## Bismuth-doped crystals, with distance to the site's neighbours, substitution energy and change in volume per atom

The table lists distance to the site's neighbours, substitution energy and change in volume per atom for 9 bismuth-doped crystals. All values were calculated with PET-MAD-S 1.6 in UPET.

\begin{tabular}{lrrrrr}
\hline
crystal & crystal structure & defect & mean distance to neighbours (Å) & substitution energy (eV) & change in volume (\%) \\
\hline
CdPbS2 & R-3m & Bi-doped, cell of 28 atoms & 2.863 & 0.847 & -0.34 \\
SrTiO3 & cubic perovskite & Bi-doped, cell of 40 atoms & 2.726 & 6.033 & -0.15 \\
Ni3Cu3Sb2 & P-4m2 & Bi-doped, cell of 32 atoms & 2.735 & 0.968 & 1.16 \\
AlGa2As3 & Imm2 & Bi-doped, +0.75\% biaxial strain in the (001) plane, cell of 30 atoms & 2.651 & 1.271 & 1.46 \\
ZrHfCN & P4/mmm & Bi-doped, cell of 32 atoms & 2.442 & 6.691 & 2.20 \\
CaMg7Si4 & P-43m & Bi-doped, cell of 24 atoms & 2.857 & 1.745 & 2.73 \\
SnGeSiC & R3m & Bi-doped, cell of 32 atoms & 2.548 & 1.857 & 2.95 \\
Cu2SiS3 & Cc & Bi-doped, cell of 36 atoms & 2.646 & 1.727 & 3.63 \\
IrO2 & P4\_2/mnm & Bi-doped, cell of 24 atoms & 2.135 & 0.767 & 4.61 \\
\hline
\end{tabular}

A tendency is seen: as the change in volume per atom rises, the distance to the site's neighbours mostly falls. Compare Bi-doped CaMg7Si4 (change in volume per atom 2.73 %, distance to the site's neighbours 2.857 Å) with Bi-doped SrTiO3 (change in volume per atom −0.15 %, distance to the site's neighbours 2.726 Å). Bi-doped CaMg7Si4 has the larger change in volume per atom, yet the larger distance to the site's neighbours. The defects carry no charge. Atoms are exchanged with the pure elements in the energies given.